## Minimum direct gaps for crystals of four elements

The table below gives the minimum direct gaps of 8 crystals of four elements, which I calculated with G0W0@PBEsol in VASP 6.6.1. Structural relaxation was done separately, with PBEsol, before these runs. The mean atomic mass is not a calculated result but follows directly from the formula.

```
crystal,mean atomic mass (u),minimum direct gap (eV)
MgHgTeSe (R3m),107.87,0.8
Zn2Cd2SeS3 (P3m1),66.34,2.1
GaInAg2O4 (P2/m),58.03,1.6
CsKHfF6 (P3m1),51.61,10.7
InGaZnO4 (R3m),44.85,2.9
SrLi2SnS4 (I-42m),43.56,3.9
Li4YTaO6 (C2),32.80,6.0
LiZnAlF6 (P312),23.70,10.3
```

The minimum direct gap ranges from 0.8 eV for MgHgTeSe to 10.7 eV for CsKHfF6. On the whole, the minimum direct gap falls as the mean atomic mass rises, though not for every pair. The tendency does not hold for CsKHfF6 and SrLi2SnS4. Although CsKHfF6 has the higher mean atomic mass, 51.61 u compared with 43.56 u, its minimum direct gap of 10.7 eV is larger than the 3.9 eV of SrLi2SnS4.

Some of these crystals exist only on paper, and calculations of this kind do not show which of them can be made.